For 11 crystals that contain oxygen we calculated the effective electron mass and band gap with MS1, using VASP. The results are collected in the table below.

```
crystal,structure,electron mass (mₑ),band gap (eV)
ZrO2,P4_2/nmc,0.838,4.59
YBiO3,P3m1,0.500,2.68
ZrPb2O4,I4/mmm,0.395,2.05
SiGe3N4O2,P1,0.366,3.83
Ba3Ga2O6,I4/mmm,0.346,1.26
BaSrZn2O4,Amm2,0.332,2.49
SrZnO2,Cmcm,0.323,2.41
Sr6Si2SO,C2/m,0.319,1.07
GdGa3O6,C2/m,0.307,2.87
Sr3SiO,Imma,0.172,0.60
Ca6SiSnO2,Fm-3m,0.066,0.30
```

In most rows, a larger effective electron mass is paired with a larger band gap. Treat this as a tendency, not a rule. A counterexample: ZrPb2O4 (effective electron mass 0.395 mₑ, band gap 2.05 eV) and GdGa3O6 (effective electron mass 0.307 mₑ, band gap 2.87 eV). The effective electron mass of ZrPb2O4 is larger, yet its band gap is smaller. The effective electron mass spans a range from 0.066 mₑ for Ca6SiSnO2 up to 0.838 mₑ for ZrO2. Group the rows into the 4 crystals that contain silicon and the rest. The first group has a mean effective electron mass of 0.231 mₑ, the second a mean of 0.434 mₑ. Calculations of this kind do not tell us whether all of these crystals can be made, and some of them exist only on paper.